**Electron affinity, ionisation energy and minimum direct gap of films with (110) faces that contain sulfur**

Here are 13 films with (110) faces that contain sulfur, with their electron affinity, ionisation energy and minimum direct gap as calculated with HSE06@PBE using GPAW. These values rest on structures that had already been relaxed with a different method, r2SCAN.

| crystal | crystal structure | film | electron affinity (eV) | ionisation energy (eV) | minimum direct gap (eV) |
|---|---|---|---|---|---|
| AgGaS2(110) | I-42d | 4.1 Å | 3.5 | 7.12 | 3.84 |
| ZnS(110) | zinc blende | 9.5 Å | 3.3 | 6.84 | 3.55 |
| InAgS2(110) | I-42d | 6.3 Å | 4.1 | 6.65 | 2.56 |
| CdS(110) | zinc blende | 12.4 Å | 4.3 | 6.65 | 2.35 |
| SnSeS(110) | Imma | 8.0 Å | 4.9 | 6.38 | 1.50 |
| CdHgS2(110) | Pmn2_1 | 14.6 Å | 4.6 | 6.34 | 1.70 |
| Li2S(110) | antifluorite | 4.0 Å | 1.6 | 5.95 | 4.38 |
| NaLuSeS(110) | I4_1md | 11.9 Å | 2.4 | 5.56 | 3.20 |
| Sr2SeS(110) | P4/mmm | 15.5 Å | 1.8 | 5.22 | 3.39 |
| PbS(110) | rock salt | 12.5 Å | 3.2 | 4.92 | 1.70 |
| SrS(110) | rock salt | 12.7 Å | 1.7 | 4.83 | 3.14 |
| Pb2SeS(110) | P4/mmm | 6.0 Å | 2.7 | 4.79 | 2.07 |
| LaSO(110) | Cmce | 8.0 Å | 1.4 | 4.38 | 3.16 |

As a rule, electron affinity and ionisation energy rise together in this table. The tendency has exceptions, among them SnSeS(110) and AgGaS2(110). Although the electron affinity of SnSeS(110) is larger, at 4.9 eV against 3.5 eV, its ionisation energy is lower: 6.38 eV against 7.12 eV. AgGaS2(110) tops the list for ionisation energy with 7.12 eV, while LaSO(110) comes last with 4.38 eV.